## Crystals that contain indium: band gaps

Calculations with RPBE in Quantum ESPRESSO 7.5 provided the band gaps of 14 crystals that contain indium, which are summarized in the table below. These calculations start from structures that had previously been relaxed with PBEsol. Unlike the other columns, the mean atomic mass is taken from the formula and not from the calculations. With RPBE, calculated band gaps tend to be smaller than the measured values.

| crystal | band gap (eV) | mean atomic mass (u) |
|---|---|---|
| GaInBi2 (R3m) | 0.000 | 151 |
| GaInSbAs (Pmm2) | 0.000 | 95 |
| InP (zinc blende) | 0.766 | 73 |
| AlInNi2Cu2 (P3m1) | 0.000 | 64 |
| AlIn4P5 (R3m) | 1.097 | 64 |
| AlInAsP (Cc) | 1.377 | 62 |
| GaInP2 (R3m) | 0.840 | 62 |
| NbInC2 (P6_3mc) | 0.461 | 58 |
| AlIn2N3 (P3m1) | 0.402 | 50 |
| Y2ScInN4 (R3m) | 0.914 | 49 |
| ScGa2InN4 (P1) | 1.807 | 44 |
| ScInO3 (R-3) | 3.476 | 42 |
| YAl2InN4 (P2/m) | 1.557 | 39 |
| MgAlInO4 (R3m) | 2.831 | 33 |

- There is a general tendency for the mean atomic mass to be lower in crystals whose band gap is larger.
- Not every pair follows the rule. For AlIn4P5 the band gap is 1.097 eV and for AlIn2N3 it is 0.402 eV, yet the mean atomic mass of AlIn4P5 (64 u) is higher than that of AlIn2N3 (50 u).
- Crystals that contain scandium, of which there are 3, show a mean band gap of 2.066 eV, while the other crystals average 0.848 eV.